Values of density, formation energy, mean nearest-neighbour distance and density of states near the Fermi level are given for 10 crystals of space group Imm2. All were obtained from r2SCAN calculations performed with VASP 6.6.1.

| crystal | density (g/cm³) | formation energy (eV/atom) | mean nearest-neighbour distance (Å) | DOS within 0.2 eV of the Fermi level (states/eV per atom) |
|---|---|---|---|---|
| Ti2Ta2NbC5 | 9.4 | −0.89 | 2.194 | 0.31 |
| TiNb3N2 | 7.4 | −1.07 | 2.095 | 0.66 |
| PtGe2Te2Se | 7.3 | −0.01 | 2.569 | 0.23 |
| SiPb2 | 7.3 | 0.35 | 2.739 | 0.17 |
| BiAs3Te4Se2 | 6.7 | 0.10 | 2.873 | 0.48 |
| CoNiIrSi6 | 6.5 | −0.46 | 2.319 | 0.23 |
| TiTaVSi3 | 6.3 | −0.16 | 2.485 | 0.64 |
| Ti2SeS | 5.4 | −1.44 | 2.526 | 0.17 |
| Zr3Ge4Sn2C | 5.2 | 0.20 | 2.516 | 0.17 |
| CoNiMoSi6 | 5.1 | −0.21 | 2.329 | 0.27 |

In general, the formation energy is higher where the mean nearest-neighbour distance is larger. Ti2SeS and CoNiIrSi6 are one exception. Ti2SeS has the larger mean nearest-neighbour distance of the two, 2.526 Å compared with 2.319 Å, while its formation energy, −1.44 eV/atom, is lower than that of CoNiIrSi6, −0.46 eV/atom. The mean nearest-neighbour distance of Ti2SeS (2.526 Å) is close to that of Zr3Ge4Sn2C (2.516 Å). Their formation energy, however, differs clearly, at −1.44 eV/atom and 0.20 eV/atom. Whether each of these crystals can be prepared is not determined by such calculations. Some are known only as theoretical structures.